Here we compare band gap, density and volume per atom for 16 crystals of space group R3m. The values come from calculations with LDA, run in CP2K 2026.2. The formula fixes the mean atomic mass. It is not an output of the calculations.

```
crystal       band gap (eV)  density (g/cm³)  volume per atom (Å³)  mean atomic mass (u)
BiSb3Te4Se2            0.00            6.898                 29.91                 124.3
MoTe2                  0.69            7.810                 24.89                 117.0
In2Sb2Te3Se3           0.00            6.572                 27.61                 109.3
YInTeSe                0.00            5.950                 28.63                 102.6
Cs2SI3Br3              0.43            4.927                 34.39                 102.0
V6BiSb3                0.00            8.467                 17.26                  88.0
Al2Ga3Sb5              0.37            5.166                 28.03                  87.2
MoAsBr                 0.34            7.214                 19.24                  83.6
In4AsP3                0.17            5.093                 25.56                  78.4
MgSnAs2                0.00            4.526                 26.86                  73.2
Al2Ga2As3P             1.15            4.303                 21.67                  56.1
VAlGe2                 0.00            5.314                 17.43                  55.8
Ga3In2N5               0.27            6.598                 12.81                  50.9
Al3BAs4                0.51            4.047                 20.08                  48.9
Si6GeSn                0.29            3.516                 21.25                  45.0
AlBPN                  0.69            3.075                 11.18                  20.7
```

Volume per atom and mean atomic mass tend to move together. Where the volume per atom is larger, the mean atomic mass is mostly higher. One exception is Al2Ga2As3P compared with V6BiSb3. The volume per atom of Al2Ga2As3P is larger (21.67 Å³ against 17.26 Å³). Its mean atomic mass, 56.1 u, is still lower than the 88.0 u of V6BiSb3. This is not the only exception. Al2Ga3Sb5 has a larger volume per atom than MoTe2, at 28.03 Å³ against 24.89 Å³. But the mean atomic mass of Al2Ga3Sb5 is lower than that of MoTe2: 87.2 u compared with 117.0 u. The 3 crystals that contain selenium have a mean volume per atom of 28.72 Å³. The others average 21.59 Å³.

With LDA, calculated band gaps tend to be smaller than measured values.